### Surface energy and maximum atomic spin moment for films with (100) faces that contain silicon

The surface energy and maximum atomic spin moment of 12 films with (100) faces that contain silicon in this table come from PBEsol calculations in GPAW.

| crystal | crystal structure | film | surface energy (J/m²) | max. spin moment of an atom (μB) |
|---|---|---|---|---|
| CsFe2SiAs(100) | I4mm | 7.3 Å | 0.9 | 2.179 |
| CaMnSi(100) | P4/nmm | 3.9 Å | 1.4 | 2.863 |
| CeFeSi(100) | P4/nmm | 6.0 Å | 1.6 | 0.000 |
| YMnSi(100) | P4/nmm | 7.7 Å | 1.8 | 2.183 |
| Mn2SiGe(100) | P2_1 | 13.7 Å | 1.9 | 2.701 |
| LaMnRuSi2(100) | I-4m2 | 4.1 Å | 2.0 | 3.164 |
| CoRuSiGe(100) | P2_1 | 9.2 Å | 2.2 | 0.000 |
| FeCoSi2(100) | P2_1 | 4.4 Å | 2.5 | 1.738 |
| MnCoSi(100) | Pnma | 8.4 Å | 2.6 | 3.310 |
| HfCoNiSi2(100) | I-4m2 | 5.5 Å | 2.6 | 0.273 |
| CoRuSi2(100) | P2_1 | 4.6 Å | 2.8 | 0.092 |
| ZrFe2Si2(100) | I4/mmm | 7.6 Å | 2.9 | 1.426 |

No clear trend links the maximum atomic spin moment to the surface energy in these crystals.